Maximum zone-centre phonon frequency without LO shift, minimum optical phonon frequency and density across crystals that contain germanium

Calculations with PET-OMAD-S in UPET 0.3.1 gave the maximum zone-centre phonon frequency without LO shift, minimum optical phonon frequency and density listed here. The table holds 12 crystals that contain germanium. Note on the mass column: it is taken from the formula, not from the calculations.

| crystal | structure | max. phonon at Γ, no LO shift (cm⁻¹) | mean atomic mass (u) | min. optical phonon at Γ (cm⁻¹) | density (g/cm³) |
|---|---|---|---|---|---|
| ZrSi6Ge2C5 | R3m | 872.56 | 33.2 | 11.8 | 4.024 |
| Si7Ge | Pmm2 | 497.77 | 33.7 | 100.0 | 2.751 |
| Si3Ge | P2/m | 487.66 | 39.2 | 68.2 | 3.160 |
| Si2Ge | I-4m2 | 473.91 | 42.9 | 94.4 | 3.428 |
| TaSi5Ge3C3 | P3m1 | 751.55 | 47.9 | -37.8 | 5.140 |
| Si5GeSn2 | Pmm2 | 462.40 | 56.3 | 58.8 | 3.975 |
| YGeSbS4 | I-4m2 | 267.16 | 58.8 | -119.5 | 4.290 |
| CaZn2Ge2 | P4/nmm | 259.85 | 63.2 | 33.0 | 5.609 |
| CaLaCu4Ge4 | C2/m | 234.60 | 72.4 | 42.0 | 6.966 |
| Ge3Sb4 | Fd-3m | 184.92 | 100.7 | -42.2 | 5.952 |
| CsRbGeI5Br | Imm2 | 180.49 | 111.7 | 11.4 | 4.835 |
| HfPd2PtGe2 | P2/m | 222.21 | 121.9 | 38.4 | 12.757 |

Mean atomic mass and maximum zone-centre phonon frequency without LO shift tend to move in opposite directions. Where the mean atomic mass is higher, the maximum zone-centre phonon frequency without LO shift is usually lower. The tendency does not hold for TaSi5Ge3C3 and Si3Ge. The mean atomic mass is 47.9 u for TaSi5Ge3C3 and 39.2 u for Si3Ge. The maximum zone-centre phonon frequency without LO shift is 751.55 cm⁻¹ for TaSi5Ge3C3 and 487.66 cm⁻¹ for Si3Ge, so higher for TaSi5Ge3C3. The maximum zone-centre phonon frequency without LO shift ranges from 180.49 cm⁻¹ for CsRbGeI5Br to 872.56 cm⁻¹ for ZrSi6Ge2C5. In this table, imaginary phonon frequencies are written as negative numbers. If any are present, the structure is not stable in this form.